### Table of mean nearest-neighbour distance and density for crystals of three elements

The values below are calculated, not measured. They give the mean nearest-neighbour distance and density of 6 crystals of three elements, from PBEsol runs in VASP.

```
crystal   structure  mean nearest-neighbour distance (Å)  density (g/cm³)
ZnOsO4         P2/c                                1.903              8.2
LiFeN        P6_3mc                                1.916              4.1
Ti3SiC2    P6_3/mmc                                2.191              4.6
VNi4Si10       R-3m                                2.324              4.7
CrNiAs2       P-3m1                                2.415              7.5
SrLaSn8        Amm2                                3.157              7.1
```

ZnOsO4 has the highest density in the table, 8.2 g/cm³. LiFeN has the lowest, 4.1 g/cm³. For these crystals, the mean nearest-neighbour distance and the density do not seem to be related. Compare ZnOsO4 with LiFeN. Their mean nearest-neighbour distance is close, 1.903 Å and 1.916 Å. But the density is 8.2 g/cm³ for ZnOsO4 and 4.1 g/cm³ for LiFeN.